Listed below are the density of states near the Fermi level, mean nearest-neighbour distance and band gap of 17 crystals that contain phosphorus. All values are calculated, with r2SCAN as the method and VASP as the program.

```
crystal     structure  DOS within 0.2 eV of the Fermi level (states/eV per atom)  mean nearest-neighbour distance (Å)  band gap (eV)
Mg3P       Cu3Au type                                                      0.374                                2.975          0.000
ThP2           P4/nmm                                                      0.379                                2.867          0.000
BaHg2AsP         P4mm                                                      0.102                                2.803          0.000
In3AsP2        I4/mmm                                                      0.491                                2.741          0.000
Ga2SbP         P4/mmm                                                      0.512                                2.722          0.000
GaSb2As2P       I-4m2                                                      0.281                                2.596          0.000
AlPt5P         P4/mmm                                                      0.131                                2.534          0.000
HfP2           P6/mmm                                                      0.566                                2.531          0.000
MoSbP          Cmc2_1                                                      0.191                                2.506          0.000
TiP         rock salt                                                      0.642                                2.492          0.000
TaWMoP3          Amm2                                                      0.419                                2.474          0.000
OsPbAsP          P3m1                                                      0.629                                2.422          0.000
Cu2GeSnP4         I-4                                                      0.484                                2.300          0.000
ZnP3             R-3m                                                      0.490                                2.262          0.000
Ni2P            P-62m                                                      0.567                                2.240          0.000
CoP              Pnma                                                      0.502                                2.178          0.000
AlGa2PN2         P3m1                                                      0.057                                1.987          0.000
```

The mean nearest-neighbour distance ranges from 1.987 Å for AlGa2PN2 to 2.975 Å for Mg3P. The data do not show any evident connection between the density of states near the Fermi level and the mean nearest-neighbour distance.